For 16 crystals that contain silicon, the minimum direct gap, effective electron mass and effective hole mass were calculated in VASP 6.6.1 with mBJ, and the table collects the results. Structural relaxation had been done separately, with PBE.

| crystal | structure | minimum direct gap (eV) | electron mass (mₑ) | hole mass (mₑ) |
|---|---|---|---|---|
| ZnIn6SiN8 | P3m1 | 0.686 | 0.1 | 0.4 |
| ZnSiN2 | P3m1 | 1.204 | 0.3 | 0.8 |
| Si2PbC3 | Imm2 | 1.288 | 0.4 | 0.8 |
| Si3C | P3 | 1.561 | 0.5 | 0.5 |
| TiSi2SnO8 | Pmmm | 2.383 | 1.1 | 2.1 |
| TiSiN2O | Cc | 3.017 | 4.7 | 2.5 |
| Si2GeSnO8 | Pmmm | 3.423 | 0.4 | 1.9 |
| Zn2SiGeN4 | Pc | 3.499 | 0.3 | 0.9 |
| SnSiO4 | I4_1md | 3.825 | 0.3 | 1.8 |
| Zr2HfSiO8 | Cmm2 | 3.955 | 1.2 | 2.7 |
| Zr2SiGeO8 | Cmm2 | 3.991 | 2.4 | 2.5 |
| ZrSiN2O | Cc | 4.154 | 2.5 | 2.5 |
| Si4GeC5 | R3m | 4.296 | 0.4 | 0.6 |
| SnSiO4 | P6_3 | 5.246 | 0.8 | 4.1 |
| MgSiN2 | Pna2_1 | 5.698 | 0.4 | 1.7 |
| Si3GeO8 | C2 | 7.229 | 0.9 | 3.3 |

As a tendency, crystals with a larger effective hole mass also showed a larger effective electron mass. This did not hold for SnSiO4 (I4_1md) and Si3C. SnSiO4 (I4_1md) had a larger effective hole mass (1.8 mₑ, against 0.5 mₑ for Si3C), and yet its effective electron mass was smaller: 0.3 mₑ against 0.5 mₑ. A further exception appeared when SnSiO4 (P6_3) was compared with TiSiN2O. Despite the larger effective hole mass of SnSiO4 (P6_3) (4.1 mₑ, against 2.5 mₑ for TiSiN2O), the effective electron mass of SnSiO4 (P6_3) came out smaller: 0.8 mₑ for SnSiO4 (P6_3) and 4.7 mₑ for TiSiN2O. SnSiO4 (P6_3) had the largest effective hole mass, 4.1 mₑ, and ZnIn6SiN8 the smallest, 0.4 mₑ. The mean effective hole mass was 2.6 mₑ for the 9 crystals that contain oxygen, against 0.8 mₑ for the rest.

These results did not establish that all the crystals can be made, and some of them exist only on paper.